# Computed minimum direct gaps for crystals of space group I-42d

The table below holds the minimum direct gaps of 14 crystals of space group I-42d, obtained from HSE06 calculations performed in VASP. All structures had been relaxed with r2SCAN prior to these calculations. The mean atomic mass requires no calculation, as the formula determines it.

```
crystal,mean atomic mass (u),minimum direct gap (eV)
LiInS2,46.5,3.312
CdSnAs2,95.2,0.226
SiS2,30.7,4.354
ZrSe2,83.1,2.697
InCuSe2,84.1,0.773
SiTe2,94.4,2.255
HfSe2,112.1,2.979
SiO2,20.0,7.709
BeSnP2,47.4,1.782
SiSe2,62.0,3.540
InAuS2,94.0,0.327
AlCuS2,38.7,3.175
GaAlAs2,61.6,2.106
GaCuSe2,72.8,1.358
```

The minimum direct gap spans from 0.226 eV for CdSnAs2 to 7.709 eV for SiO2. A larger minimum direct gap mostly goes with a lower mean atomic mass. Compared with GaCuSe2, HfSe2 has a larger minimum direct gap, 2.979 eV against 1.358 eV, and nevertheless a higher mean atomic mass, 112.1 u against 72.8 u. Going down the group for the varied element, the minimum direct gap decreases at every step (SiO2 7.709 eV, SiS2 4.354 eV, SiSe2 3.540 eV, SiTe2 2.255 eV).